The table lists net spin moment per atom, volume per atom, density of states near the Fermi level and density for 9 crystals that contain iron, all calculated with LAK in VASP 6.6.1.

| crystal | structure | net moment per atom (μB) | volume per atom (Å³) | DOS within 0.2 eV of the Fermi level (states/eV per atom) | density (g/cm³) |
|---|---|---|---|---|---|
| FePt3 | Cu3Au type | 1.27 | 15.34 | 0.51 | 17.352 |
| Fe2IrSn | F-43m | 1.54 | 15.20 | 0.60 | 11.543 |
| Fe2Ni | antifluorite | 2.29 | 14.53 | 0.65 | 6.490 |
| Fe2NiSn | F-43m | 1.50 | 14.21 | 0.39 | 8.447 |
| Fe3Co2Pt | P4/mmm | 2.22 | 12.92 | 0.46 | 10.291 |
| Fe3Ni2Pt | P4/mmm | 1.85 | 12.83 | 0.73 | 10.353 |
| FeNi | CsCl type | 1.93 | 12.12 | 1.43 | 7.848 |
| FeCo3 | Cu3Au type | 2.10 | 11.78 | 0.54 | 8.199 |
| FeO | rock salt | 2.00 | 9.98 | 0.61 | 5.978 |

There is a general tendency for a higher density to come with a smaller net spin moment per atom. Compared with FeNi, Fe3Co2Pt has a higher density, 10.291 g/cm³ against 7.848 g/cm³, and nevertheless a larger net spin moment per atom, 2.22 μB against 1.93 μB. A further pair goes against the trend as well. Compared with Fe2NiSn, Fe3Ni2Pt has the higher density, 10.353 g/cm³ against 8.447 g/cm³, but its net spin moment per atom, at 1.85 μB, is larger than the 1.50 μB of Fe2NiSn.